Energy above the bulk, work function, net spin moment per atom and density of states near the Fermi level of sheets that contain hafnium

Here we list 6 sheets that contain hafnium together with their energy above the bulk, work function, net spin moment per atom and density of states near the Fermi level. The values are results of PBE+D3(BJ) calculations that we run in GPAW.

```
crystal	form	energy above the bulk (J/m²)	work function (eV)	net moment per atom (μB)	DOS within 0.2 eV of the Fermi level (states/eV per atom)
HfVS4	4 layers	0.5	5.85	0.17	0.45
HfTaVSe6	2 layers	0.6	5.09	0.20	0.45
Hf2VS6	2 layers	0.5	5.91	0.11	0.46
Hf2VSe6	2 layers	0.5	5.43	0.13	0.47
HfVTe4	2 layers	0.6	4.85	0.23	0.50
ZrHfVTe6	2 layers	0.6	4.88	0.17	0.55
```

The table places Hf2VS6 at one end of the work function range, with 5.91 eV, and HfVTe4 at the other, with 4.85 eV. As a rule, where the work function is larger, the energy above the bulk is lower.